Status of the density of states near the Fermi level, change in volume per atom and distance to the site's neighbours calculations for point defects in crystals that contain aluminium

I have now computed density of states near the Fermi level, change in volume per atom and distance to the site's neighbours for 14 point defects in crystals that contain aluminium with r2SCAN, running VASP 6.6.1, and the results are collected in the following table.

| crystal | crystal structure | defect | DOS within 0.4 eV of the Fermi level (states/eV per atom) | change in volume (%) | mean distance to neighbours (Å) |
|---|---|---|---|---|---|
| Ti2AlN | P6_3/mmc | Zn-doped, cell of 32 atoms | 0.43 | 0.0 | 2.901 |
| ZrAl3 | I4/mmm | 10% Hf | 0.26 | −0.2 | 2.891 |
| Al5Cu | P-3m1 | Pb-doped, cell of 24 atoms | 0.37 | 4.4 | 2.880 |
| Al12W | Im-3 | Ga-doped, cell of 26 atoms | 0.31 | 0.0 | 2.818 |
| Ti4AlSi3 | I4/mmm | As-doped, cell of 32 atoms | 0.57 | 0.7 | 2.784 |
| Al | I4/mmm | 6.25% Ru | 0.42 | −2.9 | 2.756 |
| AlCuPt2 | P4/mmm | 25% Si | 0.22 | −0.3 | 2.690 |
| AlFe3 | Cu3Au type | 16.7% Pd | 0.53 | 4.8 | 2.619 |
| Al2Cu2Rh | R3m | 25% Si | 0.43 | −0.7 | 2.604 |
| Al6CoNi | P-6m2 | Fe-doped, cell of 32 atoms | 0.26 | −0.3 | 2.561 |
| AlNi | CsCl type | Sb-doped, cell of 32 atoms | 0.40 | 2.1 | 2.543 |
| LaAl2Ru2B | P4/mmm | 12.5% C | 0.37 | −0.4 | 2.046 |
| AlB2 | P6/mmm | Ga-doped, cell of 72 atoms | 0.12 | 2.5 | 1.963 |
| AlGaAsN | P3m1 | 25% C | 0.15 | −0.6 | 1.921 |

As far as these results go, there is no clear link between change in volume per atom and distance to the site's neighbours. The change in volume per atom ranges from −2.9 % for Al with 6.25% Ru to 4.8 % for AlFe3 with 16.7% Pd.